Elastic constant C44 and minimum optical phonon frequency for a set of crystals of four elements

Each row is one of 16 crystals of four elements. The columns give the elastic constant C44 and minimum optical phonon frequency. These are calculated values, obtained with PET-MAD-S 1.6 in UPET.

| crystal | C44 (GPa) | min. optical phonon at Γ (cm⁻¹) |
|---|---|---|
| Cs2Rb2PBr (R-3m) | 4.3 | 30.6 |
| CsRbClF (P4/mmm) | 6.3 | -78.7 |
| Cs2LiAsBr6 (P4/mmm) | 10.4 | -131.6 |
| Na4PI2N (P3m1) | 10.4 | 35.0 |
| Cd2HgTeS2 (P3m1) | 12.7 | 24.9 |
| Cs2TiWI6 (P-3m1) | 14.4 | -199.0 |
| GeBi2Te2Se2 (R3m) | 17.4 | 31.8 |
| Cu2AgSbS4 (I-42m) | 29.6 | 45.5 |
| Al3Ga3AsP5 (P3m1) | 38.8 | 48.6 |
| Ti4PdPt3Sn4 (P-43m) | 61.4 | 77.2 |
| Sc6GaBiC2 (P4/mmm) | 64.4 | 91.6 |
| LiTa2InN4 (I-4m2) | 104.8 | 103.1 |
| TiNbAlC (P-6m2) | 138.7 | 93.7 |
| HfNbCN (P3m1) | 142.2 | 156.0 |
| TiTa5Al2C4 (P3m1) | 156.2 | 49.9 |
| TiNb2MoN4 (P3m1) | 198.9 | 129.8 |

In most cases, the minimum optical phonon frequency is higher where the elastic constant C44 is higher. This is a tendency, not a rule. Cs2TiWI6 is an exception. Its elastic constant C44 is higher than that of Cs2Rb2PBr (14.4 GPa against 4.3 GPa). Yet its minimum optical phonon frequency is lower: -199.0 cm⁻¹ against 30.6 cm⁻¹. TiTa5Al2C4 and LiTa2InN4 are another exception. TiTa5Al2C4 has the higher elastic constant C44 (156.2 GPa against 104.8 GPa), but its minimum optical phonon frequency is lower: 49.9 cm⁻¹ against 103.1 cm⁻¹. For the 4 crystals that contain caesium, the minimum optical phonon frequency averages -94.7 cm⁻¹. For the remaining crystals it averages 73.9 cm⁻¹. Among these crystals, the minimum optical phonon frequency of HfNbCN is highest, at 156.0 cm⁻¹. The minimum optical phonon frequency of Cs2TiWI6 is lowest, at -199.0 cm⁻¹.

Negative entries in the phonon table mark imaginary frequencies. A structure with an imaginary frequency is not stable in the form given here.